# Transverse speed of sound, degree of spin polarisation near the Fermi level, elastic constant C11 and net spin moment per atom of crystals that contain nickel

This table gives transverse speed of sound, degree of spin polarisation near the Fermi level, elastic constant C11 and net spin moment per atom for 9 crystals that contain nickel. They were computed in the unnamed code at the PBEsol level. Some of these crystals exist only on paper. Calculations like these do not show whether they can be made.

| crystal | structure | transverse speed of sound (km/s) | degree of spin polarisation (%) | C11 (GPa) | net moment per atom (μB) |
|---|---|---|---|---|---|
| Al3CoNiRh | P4mm | 3.71 | 13.2 | 274.80 | 0.075 |
| V2CoNi2Si4 | P3m1 | 3.51 | 52.8 | 258.19 | 0.155 |
| AlNi3 | Cu3Au type | 3.52 | 38.1 | 271.80 | 0.174 |
| CaCoNiSn2 | I-4m2 | 1.78 | 7.4 | 110.39 | 0.190 |
| NiMoSi | half-Heusler | 2.52 | 18.7 | 256.50 | 0.453 |
| LiNi8 | I4/mmm | 3.31 | 74.7 | 339.76 | 0.493 |
| FeCo4Ni4 | I4/mmm | 3.45 | 67.3 | 412.75 | 1.290 |
| Co7Ni2 | P-31m | 3.56 | 70.1 | 435.13 | 1.393 |
| MnCo5Ni2 | I4/mmm | 3.50 | 19.6 | 410.51 | 1.413 |

Across the table, the elastic constant C11 tends to be higher in crystals whose degree of spin polarisation near the Fermi level is higher. Compare V2CoNi2Si4 and Al3CoNiRh: the degree of spin polarisation near the Fermi level is 52.8 % for V2CoNi2Si4 and 13.2 % for Al3CoNiRh, while the elastic constant C11 is 258.19 GPa and 274.80 GPa. So the crystal with the higher degree of spin polarisation near the Fermi level here has the lower elastic constant C11. Of all entries, Co7Ni2 has the highest elastic constant C11 (435.13 GPa) and CaCoNiSn2 the lowest (110.39 GPa).